For 7 crystals of space group Cm, the mean nearest-neighbour distance and formation energy were computed with PBE in CP2K. The table shows them.

| crystal | mean nearest-neighbour distance (Å) | formation energy (eV/atom) |
|---|---|---|
| ZrSi2Ge2C | 2.122 | 0.136 |
| CdSiO3 | 1.813 | -1.802 |
| Ge2BiSbTe4Se | 2.814 | -0.115 |
| Al2GaInSe6 | 2.475 | -0.643 |
| Si3GeSnC3 | 2.021 | 0.512 |
| CdHg3Te3Se | 2.806 | -0.245 |
| Si3Ge4Pb | 2.468 | 0.174 |

Ge2BiSbTe4Se has the largest mean nearest-neighbour distance in the table (2.814 Å). The smallest mean nearest-neighbour distance belongs to CdSiO3 (1.813 Å). I see no clear link between the mean nearest-neighbour distance and the formation energy here.